## Calculated density of states near the Fermi level and Fermi velocity across crystals that contain copper

The table below collects the calculated density of states near the Fermi level and Fermi velocity of 7 crystals that contain copper, obtained with PBEsol in GPAW 26.7.0. Unlike the other columns, the mean atomic mass comes from the formula, not from the calculations.

```
crystal  structure  mean atomic mass (u)  DOS within 0.2 eV of the Fermi level (states/eV per atom)  mean Fermi velocity (×10⁵ m/s)
InCu2Au      F-43m                   110                                                      0.269                          12.693
CuPTe2       P-4m2                    87                                                      0.320                           6.030
CuSbTe2       R-3m                   110                                                      0.342                           8.777
CuSn        P4/nmm                    91                                                      0.413                           9.288
NiCu3         C2/m                    62                                                      0.518                           5.016
Cu2IN           C2                    67                                                      0.688                           3.384
NiCuIr        P3m1                   105                                                      1.163                           2.808
```

A higher Fermi velocity is, for the most part, accompanied by a lower density of states near the Fermi level. One exception is CuSn: its Fermi velocity is higher than that of CuPTe2 (9.288 ×10⁵ m/s against 6.030 ×10⁵ m/s), yet its density of states near the Fermi level, 0.413 states/eV per atom, is higher than that of CuPTe2, 0.320 states/eV per atom. The Fermi velocity ranges from 2.808 ×10⁵ m/s for NiCuIr to 12.693 ×10⁵ m/s for InCu2Au.